### Calculated minimum direct gap, mean nearest-neighbour distance and density of crystals of three elements

Calculations with LDA, carried out in CP2K, gave the minimum direct gap, mean nearest-neighbour distance and density of 11 crystals of three elements shown in the table. The mean atomic mass was not calculated but followed directly from the formula of each crystal.

```json
[
  {"crystal": "KSnSb", "structure": "P6_3mc", "minimum direct gap (eV)": 0.38, "mean nearest-neighbour distance (Å)": 3.06, "density (g/cm³)": 4.54, "mean atomic mass (u)": 93},
  {"crystal": "MgCdTe2", "structure": "R3m", "minimum direct gap (eV)": 1.26, "mean nearest-neighbour distance (Å)": 2.78, "density (g/cm³)": 4.88, "mean atomic mass (u)": 98},
  {"crystal": "AlGa5P6", "structure": "Pm", "minimum direct gap (eV)": 1.48, "mean nearest-neighbour distance (Å)": 2.34, "density (g/cm³)": 3.93, "mean atomic mass (u)": 47},
  {"crystal": "Zn2SeS", "structure": "R3m", "minimum direct gap (eV)": 1.39, "mean nearest-neighbour distance (Å)": 2.33, "density (g/cm³)": 4.96, "mean atomic mass (u)": 60},
  {"crystal": "CrMoS4", "structure": "P-6m2", "minimum direct gap (eV)": 0.76, "mean nearest-neighbour distance (Å)": 2.32, "density (g/cm³)": 4.77, "mean atomic mass (u)": 46},
  {"crystal": "CdSiP2", "structure": "I-42d", "minimum direct gap (eV)": 1.24, "mean nearest-neighbour distance (Å)": 2.31, "density (g/cm³)": 4.10, "mean atomic mass (u)": 51},
  {"crystal": "Al3BAs4", "structure": "R3m", "minimum direct gap (eV)": 0.51, "mean nearest-neighbour distance (Å)": 2.29, "density (g/cm³)": 4.05, "mean atomic mass (u)": 49},
  {"crystal": "ZrPbN2", "structure": "P3m1", "minimum direct gap (eV)": 0.83, "mean nearest-neighbour distance (Å)": 2.11, "density (g/cm³)": 7.08, "mean atomic mass (u)": 82},
  {"crystal": "Mg2Zn5O7", "structure": "R3m", "minimum direct gap (eV)": 0.95, "mean nearest-neighbour distance (Å)": 1.96, "density (g/cm³)": 4.99, "mean atomic mass (u)": 35},
  {"crystal": "YAlO3", "structure": "R-3c", "minimum direct gap (eV)": 5.15, "mean nearest-neighbour distance (Å)": 1.94, "density (g/cm³)": 5.60, "mean atomic mass (u)": 33},
  {"crystal": "ZnSiN2", "structure": "P3m1", "minimum direct gap (eV)": 1.23, "mean nearest-neighbour distance (Å)": 1.77, "density (g/cm³)": 4.94, "mean atomic mass (u)": 30}
]
```

The mean nearest-neighbour distance was largest for KSnSb (3.06 Å) and smallest for ZnSiN2 (1.77 Å). On the whole, the mean atomic mass and the mean nearest-neighbour distance rose together: crystals whose mean atomic mass was higher mostly also had a larger mean nearest-neighbour distance. The trend was broken by ZrPbN2 and AlGa5P6: although the mean atomic mass was higher for ZrPbN2 (82 u) than for AlGa5P6 (47 u), the mean nearest-neighbour distance of ZrPbN2 was smaller, at 2.11 Å against 2.34 Å.